Crystals of space group P4mm that contain selenium: lattice parameter c and band gap

In this experiment the lattice parameter c and band gap of 6 crystals of space group P4mm that contain selenium were computed with PBEsol, and SIESTA 5.4.2 was used for all runs. The table collects the results.

<table>
<tr><th>crystal</th><th>c (Å)</th><th>band gap (eV)</th></tr>
<tr><td>Li2Cu2TeSe</td><td>6.377</td><td>0.9</td></tr>
<tr><td>K2Cu2TeSe</td><td>7.511</td><td>0.6</td></tr>
<tr><td>Rb2Cu2TeSe</td><td>7.822</td><td>0.5</td></tr>
<tr><td>Na2Cu2TeSe</td><td>6.925</td><td>0.3</td></tr>
<tr><td>Cu2Ag2TeSe</td><td>6.199</td><td>0.0</td></tr>
<tr><td>Re2MoSeO12</td><td>7.987</td><td>0.0</td></tr>
</table>

For Li2Cu2TeSe 0.9 eV, Na2Cu2TeSe 0.3 eV, K2Cu2TeSe 0.6 eV, Rb2Cu2TeSe 0.5 eV, with a single element moving down its group, the band gap follows no monotonic course. The band gap and the lattice parameter c show no clear relation in this table.